### The lattice parameter a, product of resistivity and mean free path, Drude plasma energy and density of states near the Fermi level of crystals with the hcp structure

The table lists the lattice parameter a, product of resistivity and mean free path, Drude plasma energy and density of states near the Fermi level of 6 crystals with the hcp structure. All values were calculated with AM05 in VASP 6.6.1.

| crystal | a (Å) | resistivity × mean free path (×10⁻¹⁶ Ω m²) | Drude plasma energy (eV) | DOS within 0.2 eV of the Fermi level (states/eV per atom) |
|---|---|---|---|---|
| Be | 2.26 | 18.28 | 5.82 | 0.08 |
| Mg | 3.18 | 9.45 | 7.64 | 0.43 |
| Os | 2.72 | 5.50 | 8.60 | 0.58 |
| Hf | 3.16 | 13.58 | 4.25 | 0.79 |
| Zr | 3.18 | 12.62 | 4.11 | 1.01 |
| Y | 3.61 | 10.17 | 4.10 | 1.94 |

A higher Drude plasma energy usually means a lower density of states near the Fermi level in this table. The link is a tendency, not an exact one. Os and Be do not fit the tendency. Os has a higher Drude plasma energy (8.60 eV, against 5.82 eV for Be). Its density of states near the Fermi level is higher all the same (0.58 states/eV per atom, against 0.08 states/eV per atom).